**Table of crystals of space group P4/m that contain gallium with their computed lattice parameter a and formation energy**

For 8 crystals of space group P4/m that contain gallium we calculated the lattice parameter a and formation energy with PBEsol in VASP 6.6.1, and the table collects the results. Keep in mind that the mean atomic mass comes from the formula, not from the calculations.

```json
[
  {"crystal": "Ga4In3AgS8", "mean atomic mass (u)": 61.7, "a (Å)": 7.65, "formation energy (eV/atom)": -0.5375},
  {"crystal": "Ga4InAg3S8", "mean atomic mass (u)": 60.9, "a (Å)": 7.34, "formation energy (eV/atom)": -0.4570},
  {"crystal": "HfTi5Ga4", "mean atomic mass (u)": 69.7, "a (Å)": 7.09, "formation energy (eV/atom)": -0.4448},
  {"crystal": "Ga3W2", "mean atomic mass (u)": 115.4, "a (Å)": 6.47, "formation energy (eV/atom)": 0.2156},
  {"crystal": "Ga3Mo2", "mean atomic mass (u)": 80.2, "a (Å)": 6.44, "formation energy (eV/atom)": -0.0481},
  {"crystal": "Ta2Ga3", "mean atomic mass (u)": 114.2, "a (Å)": 6.31, "formation energy (eV/atom)": -0.1861},
  {"crystal": "Ti2Ga3", "mean atomic mass (u)": 61.0, "a (Å)": 6.21, "formation energy (eV/atom)": -0.5177},
  {"crystal": "Sr4Ta2AlGaO12", "mean atomic mass (u)": 50.1, "a (Å)": 5.51, "formation energy (eV/atom)": -3.0058}
]
```

The lattice parameter a is largest for Ga4In3AgS8 (7.65 Å) and smallest for Sr4Ta2AlGaO12 (5.51 Å). Knowing the mean atomic mass of a crystal here doesn't let you guess its lattice parameter a. There is no clear pattern between them.